Using MACE with MACE-MPA-0, the mean nearest-neighbour distance and elastic constant C11 were calculated for each of 8 crystals of space group R-3m, and the table records the results.

| crystal | mean nearest-neighbour distance (Å) | C11 (GPa) |
|---|---|---|
| SrCaCl4 | 2.940 | 54 |
| Cd2AsBr | 2.875 | 57 |
| Mg2Mn3AlSe8 | 2.583 | 91 |
| CaLaPO | 2.503 | 97 |
| MgTl2N2 | 2.337 | 135 |
| GaIn3Cd2O8 | 2.125 | 210 |
| Co4AgPd3 | 2.671 | 281 |
| Nb5C2N3 | 2.212 | 422 |

The table showed a tendency for the elastic constant C11 to be lower in crystals whose mean nearest-neighbour distance was larger. One exception was Co4AgPd3. Its mean nearest-neighbour distance of 2.671 Å was larger than the 2.503 Å of CaLaPO, but its elastic constant C11 of 281 GPa was higher than the 97 GPa of CaLaPO. At one end of the range stood SrCaCl4, with a mean nearest-neighbour distance of 2.940 Å, the largest mean nearest-neighbour distance in the table. At the other end stood GaIn3Cd2O8, with 2.125 Å.

Whether all of these crystals can actually be made was not settled by the calculations, and some of them exist only on paper.